Calculations with r2SCAN in VASP gave the entropy at 298 K and Debye temperature of 8 crystals that contain tin. These values are collected in the table.

```
crystal    structure  entropy at 298 K (J/(K·mol of atoms))  elastic Debye temperature (K)
BeSnSb2        I-42d                                  34.14                         271.97
BeSnAs2        I-42d                                  28.88                         350.77
Si3Sn           Fmm2                                  25.23                         391.32
BeSnP2         I-42d                                  22.45                         453.79
Ba2TiSnO6      Fm-3m                                  21.94                         563.14
SnO2            Pa-3                                  17.46                         583.80
PtSnO4          P2/m                                  17.43                         468.90
HfSi2SnO8       Cmmm                                  14.00                         711.75
```

Where the entropy at 298 K is higher, the Debye temperature is mostly lower. Ba2TiSnO6 and PtSnO4 break the tendency. With 21.94 J/(K·mol of atoms), the entropy at 298 K of Ba2TiSnO6 is higher than the 17.43 J/(K·mol of atoms) of PtSnO4. Its Debye temperature, 563.14 K, is higher than the 468.90 K of PtSnO4. The Debye temperature falls steadily down the group: BeSnP2 453.79 K, BeSnAs2 350.77 K, BeSnSb2 271.97 K.